### Computed change in volume per atom, gap between filled and empty levels and distance to the site's neighbours for point defects in crystals that contain sulfur

Below are 11 point defects in crystals that contain sulfur with their change in volume per atom, gap between filled and empty levels and distance to the site's neighbours, each calculated with HSE06+D3(BJ) using the unnamed plane-wave code.

```
crystal,crystal structure,defect,change in volume (%),gap between filled and empty levels (eV),mean distance to neighbours (Å)
S,P3_221,"Co-doped, cell of 27 atoms",-2.0,1.895,2.24
SiS2,P2_1/c,12.5% In,1.0,0.608,2.46
NbS3,P-1,"W-doped, cell of 32 atoms",-1.9,0.000,2.49
Zn2In2S5,R3m,"Cd-doped, cell of 36 atoms",1.1,1.208,2.49
GeS2,P4_2/nmc,"Br-doped, cell of 24 atoms",3.2,0.000,2.53
SnS2,P6_3mc,"Te-doped, cell of 54 atoms",0.4,1.469,2.63
HfS2,CdI2 type,"Se-doped, cell of 27 atoms",0.8,1.515,2.65
HfS3,P2_1/m,"Si-doped, cell of 32 atoms",0.5,0.692,2.75
TiS2,CdI2 type,"Sb-doped, cell of 27 atoms",-0.4,0.000,2.79
Hf2PtS6,P-3m1,"I-doped, cell of 36 atoms",1.7,0.000,2.89
Bi3Te2S,P-3m1,"Sb-doped, cell of 36 atoms",-0.4,0.080,3.05
```

In this table, Br-doped GeS2 has the largest change in volume per atom, at 3.2 %, and Co-doped S the smallest, at -2.0 %. The gap between filled and empty levels and the change in volume per atom do not show any clear connection across these crystals.